### Calculated static permittivity, density and refractive index of crystals of 5 elements

For 8 crystals of 5 elements, the table shows static permittivity, density and refractive index. These are results of r2SCAN+D4 calculations run in the unnamed plane-wave code.

| crystal | static relative permittivity | density (g/cm³) | long-wavelength refractive index |
|---|---|---|---|
| BaSrCu2S2F2 (P4mm) | 12.5 | 5.3 | 2.241 |
| MgZnAlCuTe4 (I-4) | 9.3 | 5.0 | 2.699 |
| Mg3Zn2CdSe3S3 (P31m) | 7.8 | 3.8 | 2.220 |
| Zn2AlAgS3O (Cm) | 8.8 | 4.4 | 2.304 |
| AlAgSiTe2Se2 (C2) | 9.5 | 5.0 | 2.711 |
| Zn2AlAgSO3 (Cm) | 9.5 | 5.2 | 2.181 |
| HgH4C3NF2 (P-1) | 6.3 | 4.5 | 1.761 |
| MgZnGaAgS4 (I-4) | 7.9 | 3.9 | 2.296 |

The tendency is for the static permittivity to be higher in crystals whose density is higher. One exception: HgH4C3NF2 has a higher density than MgZnGaAgS4, 4.5 g/cm³ against 3.9 g/cm³, but a lower static permittivity, 6.3 against 7.9.